Given: the volume per atom and Young's modulus of 9 crystals of four elements, as calculated with HISS in the unnamed code.

| crystal | structure | volume per atom (Å³) | Young's modulus (GPa) |
|---|---|---|---|
| SrCaGe2O6 | Pmma | 10.5 | 353.9 |
| Zn2SiSnO6 | R3 | 9.6 | 314.1 |
| TiZn2GeO6 | R3 | 9.6 | 295.9 |
| Nb3V3CoRh | R3 | 14.6 | 266.3 |
| SiGeSn2O8 | I-4m2 | 10.7 | 247.0 |
| Ti2NiPtGe2 | P-4m2 | 15.9 | 222.7 |
| ZrTa2SiC4 | P3m1 | 13.5 | 189.3 |
| NiCuPd4Sn2 | Pmmm | 15.0 | 143.3 |
| Ca6SiGeO2 | P4/mmm | 20.8 | 134.3 |

Crystals with a higher Young's modulus mostly have a smaller volume per atom. SrCaGe2O6 breaks this tendency: its Young's modulus is higher than that of TiZn2GeO6 (353.9 GPa against 295.9 GPa), yet its volume per atom is larger (10.5 Å³ against 9.6 Å³).